For 8 point defects in crystals that contain tin, the outward shift of the neighbours, density of states near the Fermi level and defect formation energy were calculated in VASP at the PBE level and are listed in the table.

| crystal | crystal structure | defect | mean outward shift of neighbours (Å) | DOS within 0.4 eV of the Fermi level (states/eV per atom) | defect formation energy (eV) |
|---|---|---|---|---|---|
| Ti4AlMo2Sn | R-3m | Ti-on-Sn antisite, cell of 32 atoms | -0.076 | 0.854 | 1.18 |
| NbSnS2 | P6_3/mmc | Sn-on-Nb antisite, cell of 32 atoms | 0.109 | 0.395 | 5.07 |
| Si3Ge5Sn2 | R3m | Si-on-Sn antisite (next to 4 Ge), cell of 30 atoms | -0.181 | 0.072 | -0.24 |
| SiGe4Sn3 | P3m1 | Sn vacancy (site 3 of 3), cell of 31 atoms | -0.412 | 0.270 | 2.24 |
| Mg14HfSn | Amm2 | Mg vacancy (site 7 of 7), cell of 31 atoms | -0.018 | 0.494 | 1.06 |
| SiGe2Sn | P3m1 | Ge vacancy (site 2 of 4), cell of 31 atoms | -0.252 | 0.216 | 2.20 |
| Si4GeSn2C5 | P3m1 | C vacancy (site 2 of 5), cell of 35 atoms | -0.218 | 0.150 | 3.02 |
| GeSn | P3m1 | Ge vacancy (next to 3 Ge and 1 Sn), cell of 31 atoms | -0.532 | 0.276 | 0.71 |

Of all entries, the Sn-on-Nb antisite in NbSnS2 reaches the highest defect formation energy with 5.07 eV, while the Si-on-Sn antisite in Si3Ge5Sn2 stays at -0.24 eV, the lowest value listed. The outward shift of the neighbours and the defect formation energy show no clear relation in this table.